In this example, VASP and PBE were used to calculate the formation energy, band gap and density for 17 crystals that contain oxygen, and the results are collected in the table below.

| crystal | formation energy (eV/atom) | band gap (eV) | density (g/cm³) |
|---|---|---|---|
| Lu2SiGeO7 (Pm) | -2.9327 | 3.997 | 6.582 |
| YMg2PO6 (Cc) | -2.5630 | 3.650 | 3.781 |
| Na2In2SeO3 (Imm2) | -1.2648 | 0.289 | 4.884 |
| Eu3GaO (Pm-3m) | -1.3443 | 0.000 | 7.411 |
| Ba2VSnO6 (P4/mmm) | -2.4066 | 0.000 | 6.626 |
| Y2AlInO6 (R3) | -2.8516 | 3.394 | 5.455 |
| TiNb3O8 (C2/m) | -2.6764 | 0.000 | 5.379 |
| BaSrHfTaO6 (F-43m) | -3.1199 | 0.000 | 8.026 |
| La2ZnSnO6 (R-3) | -2.4961 | 2.890 | 6.874 |
| LuIn3O6 (R3) | -2.0766 | 1.787 | 7.632 |
| LiNO2 (Imm2) | -0.9054 | 2.142 | 2.055 |
| HgPbO3 (R32) | -0.5705 | 0.000 | 9.910 |
| HfPbO3 (Cmcm) | -2.5819 | 2.228 | 10.190 |
| NaLiIn2O2 (P4/mmm) | -0.9885 | 0.000 | 5.106 |
| MgTa2O6 (P4_2/mnm) | -2.8851 | 2.856 | 7.594 |
| VGaSb4O10 (Cm) | -1.6393 | 2.139 | 5.157 |
| Y2O3 (R-3m) | -2.6979 | 1.875 | 2.845 |

The highest density belongs to HfPbO3, at 10.190 g/cm³. At the other end sits LiNO2, whose density of 2.055 g/cm³ is the lowest in the table. Within this table, knowing the density of a crystal does not help to predict its formation energy in any clear way. The 3 crystals that contain yttrium have a mean density of 4.027 g/cm³. For the others, the mean is 6.673 g/cm³.